The following table holds calculated density, lattice parameter a and minimum direct gap for 6 crystals of space group R3m that contain tellurium. Quantum ESPRESSO 7.5 was used with rVV10 for all of them.

```json
[
  {"crystal": "WTe2", "density (g/cm³)": 9.148, "a (Å)": 3.5977, "minimum direct gap (eV)": 1.00},
  {"crystal": "MoTe2", "density (g/cm³)": 7.249, "a (Å)": 3.6194, "minimum direct gap (eV)": 0.97},
  {"crystal": "SnBiSbTe4", "density (g/cm³)": 6.561, "a (Å)": 4.4753, "minimum direct gap (eV)": 0.20},
  {"crystal": "MoTeS", "density (g/cm³)": 6.429, "a (Å)": 3.4136, "minimum direct gap (eV)": 1.31},
  {"crystal": "GeSb2Te2Se2", "density (g/cm³)": 5.829, "a (Å)": 4.2302, "minimum direct gap (eV)": 0.40},
  {"crystal": "GeTe", "density (g/cm³)": 5.658, "a (Å)": 4.2721, "minimum direct gap (eV)": 0.82}
]
```

No crystal in the table has a lattice parameter a above that of SnBiSbTe4, which is 4.4753 Å. No crystal has one below that of MoTeS, which is 3.4136 Å. Compare the minimum direct gap with the lattice parameter a. Where the minimum direct gap is larger, the lattice parameter a tends to be smaller. The tendency does not hold for GeTe and GeSb2Te2Se2. The minimum direct gap of GeTe is 0.82 eV, that of GeSb2Te2Se2 is 0.40 eV. The lattice parameter a of GeTe is 4.2721 Å, that of GeSb2Te2Se2 is 4.2302 Å, so it is larger for GeTe.